Shear modulus and elastic constant C44 of 7 crystals of space group R3m that contain selenium, from r2SCAN calculations in the unnamed code. The mean atomic mass is not a calculated result. It follows from the formula.

| crystal | shear modulus (GPa) | C44 (GPa) | mean atomic mass (u) |
|---|---|---|---|
| Hg2TeSe | 13 | 11.4 | 152 |
| MgGaInSe4 | 18 | 12.6 | 75 |
| Ge4TeSe3 | 20 | 28.6 | 82 |
| MnInAsSe | 21 | 17.1 | 81 |
| GeSe | 22 | 28.8 | 76 |
| Zn2TeSe | 27 | 23.6 | 84 |
| ZnAlSeN | 58 | 42.3 | 46 |

- Shear modulus and elastic constant C44 tend to rise together in this table.
- Against the trend, MnInAsSe has a higher shear modulus than Ge4TeSe3, 21 GPa against 20 GPa, while its elastic constant C44 of 17.1 GPa is lower than the 28.6 GPa of Ge4TeSe3.
- ZnAlSeN tops the table in elastic constant C44 with 42.3 GPa, and Hg2TeSe comes last with 11.4 GPa.